Here we compare formation energy, Drude plasma energy and lattice parameter a for 7 crystals of space group P6_3mc. The values come from calculations with PBEsol, run in VASP. One column is different. The mean atomic mass comes from the formula, not from the calculations.

| crystal | formation energy (eV/atom) | Drude plasma energy (eV) | a (Å) | mean atomic mass (u) |
|---|---|---|---|---|
| YAgSn | −0.6804 | 2.06 | 4.6653 | 105.2 |
| TaNiGe | −0.4038 | 2.72 | 4.0780 | 104.1 |
| NbNiGe | −0.4823 | 2.51 | 4.0729 | 74.7 |
| ZrNiGe | −0.8499 | 1.91 | 4.0732 | 74.2 |
| ScAuGe | −0.7938 | 1.53 | 4.3102 | 104.9 |
| LiZnGe | −0.2064 | 6.75 | 4.2434 | 48.3 |
| LuAuGe | −0.8074 | 1.71 | 4.3816 | 148.2 |

Drude plasma energy and formation energy tend to move together. Where the Drude plasma energy is higher, the formation energy is mostly higher. ZrNiGe goes against this. Its Drude plasma energy is higher than that of ScAuGe, 1.91 eV against 1.53 eV. Yet its formation energy is lower: −0.8499 eV/atom against −0.7938 eV/atom. Drude plasma energy spans from 1.53 eV for ScAuGe to 6.75 eV for LiZnGe. So LiZnGe has the highest Drude plasma energy and ScAuGe the lowest Drude plasma energy.